### Table of distance to the site's neighbours and substitution energy for point defects in crystals that contain phosphorus

The values of distance to the site's neighbours and substitution energy in this table are calculated, not measured. They come from r2SCAN+D3(BJ) runs in the unnamed plane-wave code for 13 point defects in crystals that contain phosphorus.

```
crystal    crystal structure                      defect  mean distance to neighbours (Å)  substitution energy (eV)
BaZn2P2               I4/mmm  Se-doped, cell of 25 atoms                             2.63                      −0.3
TaNbP2                  Imm2  Si-doped, cell of 36 atoms                             2.56                       1.7
AlGa3P4                P-4m2  Sb-doped, cell of 32 atoms                             2.54                       1.2
ZnSnP2                 I-42d  Se-doped, cell of 40 atoms                             2.54                       2.6
GaIn3AsP3                 Cm  Cd-doped, cell of 32 atoms                             2.54                       1.1
Ga6PN5                    Cm  Se-doped, cell of 24 atoms                             2.40                       2.4
GaAlP2                 P-4m2  Ge-doped, cell of 32 atoms                             2.37                       2.4
GaP              zinc blende   W-doped, cell of 32 atoms                             2.34                       3.1
MgGeP2                 I-42d  Be-doped, cell of 40 atoms                             2.26                       0.8
GaIn4SbP4                R3m   O-doped, cell of 30 atoms                             2.24                      −0.8
Al3GaP2N2               P3m1  In-doped, cell of 32 atoms                             2.20                       0.4
TiPBr                   P3m1   C-doped, cell of 27 atoms                             1.95                       2.5
AsPO4                   Pnma  Si-doped, cell of 48 atoms                             1.62                       0.9
```

No clear link between distance to the site's neighbours and substitution energy appears here. The distance to the site's neighbours is largest for Se-doped BaZn2P2, with 2.63 Å. It is smallest for Si-doped AsPO4, with 1.62 Å.

The defects are neutral. Their energies are for atoms exchanged with the pure elements.